**Films with (001) faces: mean nearest-neighbour distance and surface energy**

Listed below are mean nearest-neighbour distance and surface energy of 12 films with (001) faces. Every value was calculated with rigid-ion Morse using LAMMPS.

| crystal | crystal structure | film | mean nearest-neighbour distance (Å) | surface energy (J/m²) |
|---|---|---|---|---|
| ZrO2(001) | rutile | 6.5 Å | 2.0268 | 2.891 |
| Al4SiO8(001) | C2/m | 22.1 Å | 1.7256 | 2.615 |
| LiFeO2(001) | I4_1/amd | 8.4 Å | 1.9960 | 2.210 |
| LiAlO2(001) | P4_12_12 | 14.1 Å | 1.7563 | 2.001 |
| Al2O3(001) | C2/m | 5.5 Å | 1.6999 | 1.908 |
| CaSnO3(001) | Pnma | 11.2 Å | 2.0838 | 1.783 |
| Ge2SnO6(001) | C2/c | 5.3 Å | 1.7937 | 1.715 |
| MgO(001) | rock salt | 8.3 Å | 2.1149 | 1.109 |
| CoO(001) | rock salt | 4.2 Å | 2.1219 | 0.988 |
| CaO(001) | rock salt | 14.3 Å | 2.3872 | 0.814 |
| Ba2ZrO4(001) | I4/mmm | 6.7 Å | 2.3365 | 0.617 |
| BaO(001) | rock salt | 8.2 Å | 2.7506 | 0.576 |

On the whole, the crystals with a higher surface energy are those with a smaller mean nearest-neighbour distance, with some exceptions. ZrO2(001) runs against this: its surface energy is higher than that of Al2O3(001) (2.891 J/m² against 1.908 J/m²), yet its mean nearest-neighbour distance, 2.0268 Å, is larger than the 1.6999 Å of Al2O3(001). Of the crystals in the table, BaO(001) has the largest mean nearest-neighbour distance, 2.7506 Å, and Al2O3(001) the smallest mean nearest-neighbour distance, 1.6999 Å.